**Crystals of space group P4_2/mmc: volume per atom, lattice parameter c and minimum optical phonon frequency**

For 7 crystals of space group P4_2/mmc, the table gives the volume per atom, lattice parameter c and minimum optical phonon frequency as obtained from PBE calculations carried out with CP2K. Unlike the other columns, the mean atomic mass needs no calculation. It is fixed by the formula alone.

```
crystal  volume per atom (Å³)   c (Å)  min. optical phonon at Γ (cm⁻¹)  mean atomic mass (u)
NiO                      10.1  5.0225                              227                 37.35
NiS                      16.1  5.8112                              171                 45.38
CuO                      11.4  5.1925                              171                 39.77
PdS                      19.5  6.2078                              108                 69.24
PtS                      19.2  6.1633                              103                113.57
LiPbP                    26.7  7.2236                             −104                 81.70
LiPbAs                   28.8  7.2095                             −114                 96.35
```

On the whole, the volume per atom is smaller where the minimum optical phonon frequency is higher. PdS and PtS show that the rule can fail. The minimum optical phonon frequency is higher for PdS (108 cm⁻¹) than for PtS (103 cm⁻¹), whereas the volume per atom is larger for PdS (19.5 Å³) than for PtS (19.2 Å³). The minimum optical phonon frequency ranges from −114 cm⁻¹ for LiPbAs to 227 cm⁻¹ for NiO. A negative entry in this table should not be read as a frequency below zero. By convention it marks an imaginary frequency, and an imaginary frequency tells us that the structure is not stable in this form.